Calculated shear modulus, transverse speed of sound and longitudinal speed of sound of crystals of space group I-4m2

Included here are 15 crystals of space group I-4m2, each with its shear modulus, transverse speed of sound and longitudinal speed of sound. The calculations were carried out in UPET at the PET-OMat-S level.

| crystal | shear modulus (GPa) | transverse speed of sound (km/s) | longitudinal speed of sound (km/s) |
|---|---|---|---|
| KLiMnS2 | 10.6 | 2.1 | 4.1 |
| Ga3In5Sb8 | 19.7 | 1.9 | 3.5 |
| Ca3LaIn4 | 21.3 | 2.1 | 3.6 |
| Ga5In3Sb8 | 22.3 | 2.0 | 3.6 |
| GaIn2SbAs2 | 23.2 | 2.1 | 3.8 |
| AlGa3In4As8 | 29.6 | 2.4 | 4.3 |
| Zn5Se2S3 | 30.6 | 2.6 | 4.8 |
| Zn4CdO5 | 35.3 | 2.5 | 5.4 |
| CdNi4HgO8 | 39.2 | 2.4 | 5.0 |
| GdErV2O8 | 47.5 | 2.9 | 5.8 |
| ZrMnOsMo | 60.3 | 2.3 | 4.8 |
| NbSi2C3 | 63.3 | 3.8 | 8.0 |
| ZrMnOsW | 65.6 | 2.2 | 4.7 |
| TaAlGa2 | 79.4 | 3.0 | 5.1 |
| B8BiSb3As4 | 87.8 | 3.8 | 6.1 |

Taking only the 5 crystals that contain indium, the mean transverse speed of sound comes to 2.1 km/s. The other crystals give a mean of 2.8 km/s. As a rule, though not without exception, a higher longitudinal speed of sound is accompanied by a higher transverse speed of sound in this set. One counter-example is CdNi4HgO8, whose longitudinal speed of sound of 5.0 km/s is higher than the 4.8 km/s of Zn5Se2S3. Even so, its transverse speed of sound is lower, at 2.4 km/s compared with 2.6 km/s. These calculations do not show whether all of these crystals can be made, and some of them exist only on paper.